Calculated mean nearest-neighbour distance and ionisation energy of films that contain oxygen

The following table holds the mean nearest-neighbour distance and ionisation energy of 8 films that contain oxygen. All values come from calculations with PBEsol in the unnamed code.

| crystal | crystal structure | film | mean nearest-neighbour distance (Å) | ionisation energy (eV) |
|---|---|---|---|---|
| Ba4P2O(110) | Cmce | 6.5 Å | 2.721 | 2.51 |
| In4Te3O3(010) | Cm | 6.3 Å | 2.293 | 5.49 |
| SrZnO2(100) | Pnma | 8.7 Å | 2.022 | 5.08 |
| Na2GaCoO4(010) | C2/m | 7.3 Å | 1.991 | 3.35 |
| LaTaO4(010) | C2/c | 5.7 Å | 1.930 | 6.82 |
| CaCu2O3(100) | Pmmn | 4.1 Å | 1.892 | 4.79 |
| V2O5(100) | Pmmn | 3.5 Å | 1.668 | 7.66 |
| SiO2(010) | Pna2_1 | 14.1 Å | 1.601 | 8.03 |

Sorting by ionisation energy, we find that the mean nearest-neighbour distance mostly falls as the ionisation energy rises. In4Te3O3(010) departs from this tendency. Its ionisation energy is higher than that of Na2GaCoO4(010) (5.49 eV against 3.35 eV), but its mean nearest-neighbour distance is larger (2.293 Å against 1.991 Å).